### Calculated electron affinity, ionisation energy and minimum direct gap of films with (11-20) faces

The table lists the electron affinity, ionisation energy and minimum direct gap of 7 films with (11-20) faces, calculated with r2SCAN+rVV10 in VASP 6.6.1. The geometries used here come from a relaxation with r2SCAN.

| crystal | crystal structure | film | electron affinity (eV) | ionisation energy (eV) | minimum direct gap (eV) |
|---|---|---|---|---|---|
| Al2SbAs(11-20) | R3m | 4.2 Å | 3.652 | 5.667 | 2.168 |
| Al2CO(11-20) | P-6m2 | 6.9 Å | 2.752 | 5.411 | 2.908 |
| Zr2HfS6(11-20) | P-3m1 | 9.4 Å | 4.907 | 5.422 | 0.802 |
| ZnSiN2(11-20) | P3m1 | 9.1 Å | 3.853 | 5.226 | 1.373 |
| Ge3Sn(11-20) | R3m | 8.3 Å, H-capped | 3.553 | 4.574 | 1.250 |
| MgSiN2(11-20) | R-3m | 4.2 Å | 3.305 | 4.135 | 0.830 |
| NaCNO(11-20) | R3m | 3.5 Å | 1.317 | 6.887 | 5.667 |

The largest minimum direct gap belongs to NaCNO(11-20), at 5.667 eV. The smallest belongs to Zr2HfS6(11-20), at 0.802 eV. Electron affinity and minimum direct gap mostly run opposite: a larger electron affinity usually means a smaller minimum direct gap. This does not hold for Al2SbAs(11-20) and MgSiN2(11-20). The electron affinity of Al2SbAs(11-20), 3.652 eV, exceeds the 3.305 eV of MgSiN2(11-20), but the minimum direct gap of Al2SbAs(11-20) is larger: 2.168 eV against 0.830 eV.